## Calculated volume per atom and minimum optical phonon frequency of crystals that contain platinum

The volume per atom and minimum optical phonon frequency of 11 crystals that contain platinum appear in the table that follows. They come from calculations with PBEsol, carried out in the unnamed plane-wave code.

```json
[
  {"crystal": "In6Pt", "structure": "P4/mmm", "volume per atom (Å³)": 24.0, "min. optical phonon at Γ (cm⁻¹)": 16.84},
  {"crystal": "PtSnSb", "structure": "Pmn2_1", "volume per atom (Å³)": 23.1, "min. optical phonon at Γ (cm⁻¹)": 73.04},
  {"crystal": "PtSn", "structure": "NiAs type", "volume per atom (Å³)": 20.0, "min. optical phonon at Γ (cm⁻¹)": 76.83},
  {"crystal": "YInPt2P", "structure": "P4/nmm", "volume per atom (Å³)": 19.1, "min. optical phonon at Γ (cm⁻¹)": 28.24},
  {"crystal": "Ta2Al3Pt", "structure": "P6_3/mmc", "volume per atom (Å³)": 15.2, "min. optical phonon at Γ (cm⁻¹)": 81.32},
  {"crystal": "MgPd2Pt5", "structure": "I4/mmm", "volume per atom (Å³)": 14.8, "min. optical phonon at Γ (cm⁻¹)": 78.65},
  {"crystal": "Cu3Pt2", "structure": "P-3m1", "volume per atom (Å³)": 14.8, "min. optical phonon at Γ (cm⁻¹)": 94.78},
  {"crystal": "Al6Ni2CuPt", "structure": "P3m1", "volume per atom (Å³)": 14.4, "min. optical phonon at Γ (cm⁻¹)": 87.30},
  {"crystal": "AlNiAgPt", "structure": "F-43m", "volume per atom (Å³)": 14.0, "min. optical phonon at Γ (cm⁻¹)": 129.43},
  {"crystal": "NiPt", "structure": "P4/mmm", "volume per atom (Å³)": 12.8, "min. optical phonon at Γ (cm⁻¹)": 184.75},
  {"crystal": "Fe3Pt", "structure": "P4/mmm", "volume per atom (Å³)": 12.4, "min. optical phonon at Γ (cm⁻¹)": 139.61}
]
```

Crystals with a higher minimum optical phonon frequency tend, on the whole, to have a smaller volume per atom. This does not hold for every pair. Although the minimum optical phonon frequency of PtSnSb (73.04 cm⁻¹) is higher than that of YInPt2P (28.24 cm⁻¹), the volume per atom of PtSnSb is larger: 23.1 Å³ against 19.1 Å³.